In this example, 12 point defects in crystals that contain indium are compared. Their defect formation energy, maximum shift of a host atom and outward shift of the neighbours were calculated with MACE-MPA-0, using MACE.

```
crystal     crystal structure                                                                        defect  defect formation energy (eV)  max. shift of a host atom (Å)  mean outward shift of neighbours (Å)
GaInCu2O4               P-3m1                                    O vacancy (next to 1 Cu), cell of 31 atoms                         4.334                           0.49                                  -0.5
Al3InSb4                 Pmm2                                   Sb vacancy (next to 4 Al), cell of 31 atoms                         3.072                           0.69                                  -0.7
In2CdSe4                P-42m                                                  Cd vacancy, cell of 27 atoms                         2.621                           0.83                                  -0.6
Al2In2AsP3               Amm2                             As-on-Al antisite (next to 4 P), cell of 32 atoms                         2.158                           0.11                                   0.1
GaInSbAs                 P3m1                                                  In vacancy, cell of 35 atoms                         1.673                           0.32                                  -0.3
GaIn3As4                P-43m                                           As-on-Ga antisite, cell of 32 atoms                         1.546                           0.08                                   0.1
InAlSb2                   R3m                                           Sb-on-Al antisite, cell of 28 atoms                         1.060                           0.26                                   0.2
Al3In                    R-3m  In-on-Al antisite, −1.5% biaxial strain in the (111) plane, cell of 36 atoms                         0.494                           0.13                                   0.1
Al2InSb3                 P3m1                             In-on-Al antisite (site 2 of 2), cell of 24 atoms                         0.105                           0.15                                   0.1
Ga2InAs3                 Pmm2                                           Ga-on-In antisite, cell of 24 atoms                        -0.215                           0.13                                  -0.1
In2CdO4                spinel                                           In-on-Cd antisite, cell of 28 atoms                        -0.466                           0.09                                  -0.1
YSc2InN4                I-4m2                                           Sc-on-In antisite, cell of 32 atoms                        -4.413                           0.09                                  -0.1
```

In general, the defect formation energy tends to be higher where the maximum shift of a host atom is larger. This is a tendency, not a strict rule. An exception to this tendency is formed by the Ga-on-In antisite in Ga2InAs3 and the As-on-Ga antisite in GaIn3As4. The maximum shift of a host atom of the Ga-on-In antisite in Ga2InAs3 is larger (0.13 Å against 0.08 Å), yet its defect formation energy (-0.215 eV) is lower than that of the As-on-Ga antisite in GaIn3As4 (1.546 eV).

Only neutral defects are treated, and each energy is given relative to the pure elements with which atoms are exchanged.